We calculate the band gaps of 9 crystals of two elements with revPBE, using Quantum ESPRESSO 7.5, and collect the results in the table below. The crystal structures were relaxed with PBEsol before these calculations. You do not need a calculation for the mean atomic mass, since the formula already gives it.

| crystal | mean atomic mass (u) | band gap (eV) |
|---|---|---|
| Si5Sn (P2/m) | 43.2 | 0.00 |
| Ti2Sn (P6_3/mmc) | 71.5 | 0.00 |
| MgO (rock salt) | 20.2 | 4.91 |
| GaP (zinc blende) | 50.3 | 1.66 |
| Ge3N4 (Fd-3m) | 39.1 | 2.34 |
| La2O3 (P-3m1) | 65.2 | 3.97 |
| TiO2 (P4_2/nmc) | 26.6 | 2.50 |
| WSe3 (P4/nmm) | 105.2 | 0.00 |
| InAs (wurtzite) | 94.9 | 0.00 |

The band gap and the mean atomic mass mostly move in opposite directions: where the band gap is larger, the mean atomic mass is usually lower. Compare La2O3 and Si5Sn: the band gap is 3.97 eV for La2O3 and 0.00 eV for Si5Sn, while the mean atomic mass is 65.2 u and 43.2 u. So La2O3 has the larger band gap but a higher mean atomic mass.